The table lists elastic constant C44 and density for 6 crystals that contain bromine, calculated with PBE+D3(BJ) in SIESTA 5.4.2.

```
crystal    structure  C44 (GPa)  density (g/cm³)
KBr        rock salt          5             2.83
Cs3BrCl2       P-6m2          9             3.49
Rb3BrCl2       P-6m2         10             3.01
KSr2AsBr2      P-6m2         14             3.71
Li2CuBr3       P-3m1         19             4.51
LiBr       rock salt         23             3.64
```

Where the elastic constant C44 is higher, the density is mostly higher as well. The tendency does not hold in every case. Compare Rb3BrCl2 and Cs3BrCl2: the former has the higher elastic constant C44 (10 GPa against 9 GPa), but its density is lower (3.01 g/cm³ against 3.49 g/cm³). Across the table, the density ranges from 2.83 g/cm³ for KBr to 4.51 g/cm³ for Li2CuBr3.